Crystals of three elements compared by density and mean nearest-neighbour distance

Here we compare density and mean nearest-neighbour distance for 9 crystals of three elements. The values come from calculations with SevenNet-l3i5+D3(BJ), run in SevenNet. One column is different. The mean atomic mass comes from the formula, not from the calculations.

```
crystal          density (g/cm³)  mean nearest-neighbour distance (Å)  mean atomic mass (u)
Mg2TiO4 (P-3m1)              3.4                               1.8904                    23
Li8PbO6 (R-3)                4.4                               1.9228                    24
Al3InO6 (R3)                 5.1                               1.9001                    29
K2MnF4 (I4/mmm)              2.9                               2.2463                    30
AlGa2N3 (Immm)               6.3                               2.0601                    35
HfGeO4 (P-4m2)               8.2                               1.9505                    53
Cs3Rb5O4 (Cm)                3.7                               2.7687                    74
HfPbO3 (P4mm)               10.1                               2.1493                    87
Bi4SeS5 (Pm)                 7.0                               2.7807                   108
```

Compare the two ends. Bi4SeS5 shows the largest mean nearest-neighbour distance, 2.7807 Å. Mg2TiO4 shows the smallest mean nearest-neighbour distance, 1.8904 Å. Mean nearest-neighbour distance and mean atomic mass tend to move together. Where the mean nearest-neighbour distance is larger, the mean atomic mass is mostly higher. Not every crystal fits. K2MnF4 has a larger mean nearest-neighbour distance than HfGeO4 (2.2463 Å against 1.9505 Å), but a lower mean atomic mass (30 u against 53 u).